**Calculated values of elastic constant C11, Debye temperature and elastic constant C33 for crystals that contain platinum**

We calculate the elastic constant C11, Debye temperature and elastic constant C33 of 14 crystals that contain platinum with PET-OMat-S in UPET 0.3.1, and the table below gives the results.

| crystal | C11 (GPa) | elastic Debye temperature (K) | C33 (GPa) |
|---|---|---|---|
| SrPt2O6 (P-31m) | 173.04 | 296 | 89 |
| Mg2Pt (P6_222) | 139.19 | 265 | 137 |
| TiAl2Pt (P4/mmm) | 177.98 | 343 | 153 |
| Fe9CoPt2 (P4/mmm) | 271.13 | 347 | 193 |
| AlInPt5 (P4/mmm) | 222.57 | 236 | 215 |
| NiPt (P4/mmm) | 347.26 | 326 | 257 |
| MnFeNi3Pt3 (P-4m2) | 248.73 | 350 | 260 |
| Ni2PdPt (I-4m2) | 239.71 | 317 | 271 |
| Fe4Ni3Pt (P4/mmm) | 214.32 | 422 | 288 |
| CoNi4Cu2Pt (P3m1) | 317.40 | 381 | 308 |
| Co5CuPt2 (P3m1) | 337.86 | 375 | 315 |
| Mn2Co5Pt3 (P3m1) | 327.29 | 326 | 324 |
| NiPtRh2 (P3m1) | 374.85 | 341 | 355 |
| Co2Ni9Pt (P-3m1) | 347.35 | 443 | 367 |

As a tendency, the table pairs a higher elastic constant C11 with a higher elastic constant C33. Fe9CoPt2 and Fe4Ni3Pt go against this tendency: Fe9CoPt2 has the higher elastic constant C11 (271.13 GPa against 214.32 GPa), yet its elastic constant C33 is lower, 193 GPa against 288 GPa.

We split the table into the 5 crystals that contain cobalt and the others. The mean elastic constant C11 is 320.21 GPa for the first group and 237.52 GPa for the second. Mg2Pt gives the lowest elastic constant C11 we find in this table, 139.19 GPa, while NiPtRh2 gives the highest elastic constant C11, 374.85 GPa.